# Calculated bulk modulus, Debye temperature, longitudinal speed of sound and minimum direct gap for crystals that contain arsenic

The table below lists 9 crystals that contain arsenic with their bulk modulus, Debye temperature, longitudinal speed of sound and minimum direct gap, all calculated with PBEsol in Quantum ESPRESSO.

| crystal | structure | bulk modulus (GPa) | elastic Debye temperature (K) | longitudinal speed of sound (km/s) | minimum direct gap (eV) |
|---|---|---|---|---|---|
| CdSiAsP | I2_12_12_1 | 74 | 330.06 | 5.163 | 1.1 |
| Al3GaSb2As2 | P-4m2 | 62 | 313.26 | 4.953 | 0.8 |
| GaInAsP | R3m | 68 | 309.43 | 4.814 | 0.3 |
| NbRuAs | half-Heusler | 201 | 371.58 | 5.839 | 1.5 |
| Al2InSbAs2 | I-4m2 | 60 | 290.62 | 4.713 | 0.6 |
| BAsO4 | I-4 | 52 | 491.29 | 5.470 | 4.9 |
| MgSiAs2 | Pna2_1 | 62 | 316.72 | 5.221 | 1.5 |
| AlAs | zinc blende | 72 | 381.79 | 5.818 | 1.9 |
| Ga3SbAsP | Imm2 | 67 | 322.61 | 4.842 | 0.3 |

Crystals with a higher longitudinal speed of sound mostly have a larger minimum direct gap as well, although this is a tendency rather than a strict rule. An exception appears with NbRuAs and BAsO4. The minimum direct gap of NbRuAs is smaller (1.5 eV, against 4.9 eV for BAsO4), even though NbRuAs has the higher longitudinal speed of sound (5.839 km/s, against 5.470 km/s).